Results: maximum gap near the Fermi level and defect formation energy for phosphorus vacancies

This table holds the maximum gap near the Fermi level and defect formation energy of 17 phosphorus vacancies, calculated with PBE in VASP 6.6.1.

| crystal | crystal structure | defect | max. gap near the Fermi level (eV) | defect formation energy (eV) |
|---|---|---|---|---|
| In2AsP | P-4m2 | P vacancy, cell of 31 atoms | 0.537 | 2.51 |
| Al3GaP4 | P-43m | P vacancy, cell of 31 atoms | 0.968 | 4.06 |
| MgMo2P2O10 | P1 | P vacancy (site 1 of 2), cell of 29 atoms | 1.902 | 1.79 |
| BP | – | P vacancy, sheet, cell of 31 atoms | 0.775 | 6.60 |
| Ca3PCl3 | Pm-3m | P vacancy, cell of 27 atoms | 1.042 | 4.29 |
| MgSiP2 | I-42d | P vacancy, cell of 31 atoms | 0.432 | 2.96 |
| B6P | R-3m | P vacancy, cell of 27 atoms | 0.366 | 6.34 |
| Ga4InP5 | Imm2 | P vacancy (next to 2 Ga and 2 In), cell of 29 atoms | 0.782 | 2.48 |
| AlIn2As2P | Cm | P vacancy, cell of 35 atoms | 0.583 | 2.71 |
| MoPBr | – | P vacancy, sheet, cell of 35 atoms | 0.225 | 1.89 |
| Ga3In2As2P3 | Cm | P vacancy (next to 1 Ga and 3 In), cell of 29 atoms | 0.820 | 2.37 |
| In4As3P | P-43m | P vacancy, cell of 31 atoms | 0.473 | 2.49 |
| MgSnP2 | I-42d | P vacancy, cell of 31 atoms | 0.658 | 1.77 |
| AlGa4In3P8 | Pm | P vacancy (site 8 of 8), cell of 31 atoms | 0.304 | 2.63 |
| LaZnPO | Pmmn | P vacancy, +0.5% biaxial strain in the (100) plane, cell of 31 atoms | 0.663 | 2.21 |
| Al3As2P | Imm2 | P vacancy, cell of 29 atoms | 0.767 | 4.24 |
| Al2AsP | P3m1 | P vacancy, cell of 35 atoms | 0.658 | 4.04 |

The defect formation energy ranges from 1.77 eV for the P vacancy in MgSnP2 to 6.60 eV for the P vacancy in BP. I see no clear relation between defect formation energy and maximum gap near the Fermi level in this table. Averaged over the 3 crystals that contain magnesium, the defect formation energy is 2.17 eV. For the rest it is 3.49 eV.

Neutral defects only. The pure elements are the reservoir for the atoms exchanged.